The table below gives the formation energy, density of states near the Fermi level and lattice parameter a of 7 crystals of space group P4/nmm that contain germanium, calculated with PBE in CP2K 2026.2.

```
crystal  formation energy (eV/atom)  DOS within 0.2 eV of the Fermi level (states/eV per atom)   a (Å)
CaNiGeH                     -0.4749                                                       0.37  4.0129
TaRuGe                      -0.1193                                                       0.47  3.8206
TaPtGe                      -0.3060                                                       0.66  3.9618
TaPdGe                      -0.1967                                                       0.67  3.9029
TaNiGe                      -0.0794                                                       0.78  3.8479
NiIrGe                      -0.0837                                                       0.96  3.6425
IrRuGe                       0.1492                                                       1.41  3.8795
```

In most cases, going to a crystal with a higher formation energy brings a smaller lattice parameter a. IrRuGe and TaRuGe run against this: IrRuGe has the higher formation energy (0.1492 eV/atom against -0.1193 eV/atom), yet its lattice parameter a is larger (3.8795 Å against 3.8206 Å). The lattice parameter a runs from 3.6425 Å for NiIrGe up to 4.0129 Å for CaNiGeH.